This table holds calculated mean nearest-neighbour distance, band gap and density for 7 crystals that contain magnesium. The method was optB88-vdW, run in VASP 6.6.1. The mean atomic mass is not a calculated result. It follows from the formula.

\begin{tabular}{lrrrrr}
\hline
crystal & structure & mean nearest-neighbour distance (Å) & band gap (eV) & mean atomic mass (u) & density (g/cm³) \\
\hline
MgO & P4\_2/mnm & 1.958 & 3.554 & 20 & 2.7 \\
MgS & P4\_2/mnm & 2.432 & 3.374 & 28 & 2.0 \\
MgZn2 & cubic Laves & 2.748 & 0.000 & 52 & 5.2 \\
MgZnSe2 & P4/mmm & 2.719 & 0.000 & 62 & 5.1 \\
MgPb3 & Cu3Au type & 3.459 & 0.000 & 161 & 9.2 \\
MgZnTe2 & P4/mmm & 2.934 & 0.000 & 86 & 5.6 \\
MgSb2O6 & C2/m & 1.957 & 1.107 & 40 & 5.3 \\
\hline
\end{tabular}

The mean atomic mass tends to follow the mean nearest-neighbour distance. It is mostly higher where the mean nearest-neighbour distance is larger. Check MgO and MgSb2O6 for yourself. MgO has the larger mean nearest-neighbour distance (1.958 Å, against 1.957 Å for MgSb2O6), yet its mean atomic mass (20 u) is lower than that of MgSb2O6 (40 u). MgPb3 has the largest mean nearest-neighbour distance in the table, at 3.459 Å. MgSb2O6 has the smallest, at 1.957 Å.